The table lists the maximum atomic spin moment and band gap of 8 sheets that contain chromium. We calculate all values with WC in Quantum ESPRESSO 7.5. Before these calculations, we relax the crystal structures with PBE.

```
crystal  max. spin moment of an atom (μB)  band gap (eV)
CrI3                                2.994          1.230
CrCl3                               2.675          1.663
CrBr3                               2.831          1.510
VCrBr6                              2.855          0.000
Cr2ICl5                             2.697          1.398
Cr2I5Cl                             2.800          1.160
CrI2Cl                              2.781          1.161
Mn2CrO6                             2.533          0.000
```

The maximum atomic spin moment does not follow the band gap in any clear way here. CrI3 has the largest maximum atomic spin moment in the table (2.994 μB), and Mn2CrO6 has the smallest maximum atomic spin moment (2.533 μB).